Films with (110) faces that contain sulfur, calculated surface energy and minimum direct gap

The following table contains calculated surface energy and minimum direct gap for 11 films with (110) faces that contain sulfur. The calculations used PBEsol as implemented in GPAW 26.7.0.

```
crystal      crystal structure    film  surface energy (J/m²)  minimum direct gap (eV)
ZrSnS4(110)               Imma  10.3 Å                  0.387                    1.096
ZnS(110)           zinc blende  17.0 Å                  0.536                    2.256
BaS(110)             rock salt  11.2 Å                  0.733                    1.543
InAgS2(110)              I-42d   8.2 Å                  0.417                    1.205
AlAgS2(110)              I-42d   4.0 Å                  0.448                    2.982
CuBS2(110)               I-42d   3.5 Å                  0.328                    2.122
CuInS2(110)              I-42d   3.9 Å                  0.433                    1.390
PbSnS2(110)             P4/mmm   5.8 Å                  0.125                    1.287
MgS(110)             rock salt   5.5 Å                  1.152                    0.759
TiS2(110)                I-42d   7.6 Å                 -0.170                    1.117
CdS(110)           zinc blende  18.5 Å                  0.434                    1.300
```

The surface energy does not vary in any consistent way with the minimum direct gap among these crystals. ZrSnS4(110) and TiS2(110) differ little in minimum direct gap, 1.096 eV compared with 1.117 eV, but considerably in surface energy, 0.387 J/m² compared with -0.170 J/m². The minimum direct gap ranges from 0.759 eV for MgS(110) to 2.982 eV for AlAgS2(110).